Computed maximum atomic spin moment and gap between filled and empty levels of selected point defects in crystals that contain zirconium

The maximum atomic spin moment and gap between filled and empty levels of 9 point defects in crystals that contain zirconium were computed with GPAW 26.7.0, using HSE06@PBE, and are shown in the following table. The crystal structures had been relaxed with r2SCAN before these calculations.

```
crystal	crystal structure	defect	max. spin moment of an atom (μB)	gap between filled and empty levels (eV)
Zr3HfO8	Pmm2	6.25% N	0.3	2.86
ZrSiGeSnO8	Pm	12.5% N	0.3	2.74
Mg2ZrO4	I-42d	12.5% N	0.3	2.55
ZrO2	Pca2_1	12.5% N	0.3	2.25
ZrHfO4	Pc	6.25% N	0.2	1.93
Zr3SiO8	P-43m	Zr vacancy, cell of 47 atoms	0.4	1.75
Li2ZrTeO6	R3	Te vacancy, cell of 39 atoms	0.5	1.57
Mg2Zr3O8	P6_3mc	Zr vacancy, cell of 25 atoms	0.5	1.33
BaZr2SnO6	Pmm2	Au-doped, cell of 40 atoms	0.2	1.00
```

The maximum atomic spin moment does not follow the gap between filled and empty levels in any clear way here.